**Comparing band gaps across crystals with the zinc-blende structure**

We used Elk with LDA to calculate the band gaps of 13 crystals with the zinc-blende structure. The table shows what came out. The geometries were relaxed first, using r2SCAN, and then kept fixed for these calculations. The mean atomic mass column is simply worked out from each formula.

| crystal | band gap (eV) | mean atomic mass (u) |
|---|---|---|
| InSb | 0.000 | 118 |
| TiSb | 0.000 | 85 |
| HfN | 0.000 | 96 |
| NiSb | 0.000 | 90 |
| CuBr | 0.312 | 72 |
| TiC | 0.364 | 30 |
| CdTe | 0.405 | 120 |
| ZnSe | 1.038 | 72 |
| AlSb | 1.174 | 74 |
| SiC | 1.315 | 20 |
| AlAs | 1.365 | 51 |
| GaP | 1.441 | 50 |
| BeO | 6.681 | 13 |

When we compare the mean atomic mass with the band gap, we see that a higher mean atomic mass usually comes with a smaller band gap. This does not hold for CdTe and TiSb, though: the mean atomic mass of CdTe is higher (120 u compared with 85 u), yet its band gap is larger than that of TiSb (0.405 eV compared with 0.000 eV). Likewise, for AlSb and TiC the mean atomic mass is higher for AlSb (74 u against 30 u), but the band gap does not go along with it: 1.174 eV for AlSb is larger than 0.364 eV for TiC. In general, LDA gives band gaps that are smaller than what is measured.